### Table of surface energy, mean nearest-neighbour distance and density of states near the Fermi level across films with (001) faces

Using RPBE in SIESTA, we computed the surface energy, mean nearest-neighbour distance and density of states near the Fermi level of 6 films with (001) faces. The table summarizes what came out.

<table>
<tr><th>crystal</th><th>crystal structure</th><th>film</th><th>surface energy (J/m²)</th><th>mean nearest-neighbour distance (Å)</th><th>DOS within 0.2 eV of the Fermi level (states/eV per atom)</th></tr>
<tr><td>VO2(001)</td><td>P4_2/mnm</td><td>7.1 Å</td><td>1.1</td><td>1.843</td><td>0.44</td></tr>
<tr><td>TiNiSi2(001)</td><td>Pmmn</td><td>9.7 Å</td><td>1.1</td><td>2.398</td><td>0.71</td></tr>
<tr><td>ZrN(001)</td><td>rock salt</td><td>11.5 Å</td><td>1.3</td><td>2.265</td><td>0.35</td></tr>
<tr><td>NiSi(001)</td><td>Pmmn</td><td>18.7 Å</td><td>1.8</td><td>2.379</td><td>0.39</td></tr>
<tr><td>Ti7C2N5(001)</td><td>C2/m</td><td>13.2 Å</td><td>2.0</td><td>2.056</td><td>0.35</td></tr>
<tr><td>Ti2N(001)</td><td>rutile</td><td>4.6 Å</td><td>2.5</td><td>1.981</td><td>1.08</td></tr>
</table>

Splitting the table by whether the crystals contain nitrogen gives a mean surface energy of 1.9 J/m² for those 3 crystals and 1.3 J/m² for the rest. In this table, surface energy and mean nearest-neighbour distance show no clear relation to each other.